Computed formation energy and density of states near the Fermi level of crystals of space group P6/mmm

For 16 crystals of space group P6/mmm, the formation energy and density of states near the Fermi level were calculated with PBEsol using VASP, and the results are collected in the table.

```
crystal,formation energy (eV/atom),DOS within 0.2 eV of the Fermi level (states/eV per atom)
CaSi2,-0.3647,0.523
LaAl3Pd2,-0.8451,0.468
CeZn2,-0.2423,1.951
YRu3Pb2,0.3096,1.089
Mn3CdGe2,0.0707,0.678
LaZn2,-0.3254,0.818
Ni3CuSn2,-0.0568,0.515
LuAl5,-0.1178,0.553
ZrAg3B2,0.4812,0.364
YP2,-0.8190,0.395
AgSn2,0.1450,0.421
NdRu3Si2,-0.6461,0.934
HfC2,0.6705,0.270
NbMoB4,-0.5641,0.397
LaTiGa4,-0.4966,0.630
RhPb,-0.0755,0.358
```

The highest formation energy in the table was found for HfC2 (0.6705 eV/atom), the lowest formation energy for LaAl3Pd2 (-0.8451 eV/atom). The values did not reveal any clear link between the formation energy and the density of states near the Fermi level. The 3 crystals that contain lanthanum had a mean formation energy of -0.5557 eV/atom, against -0.0930 eV/atom for the remaining crystals.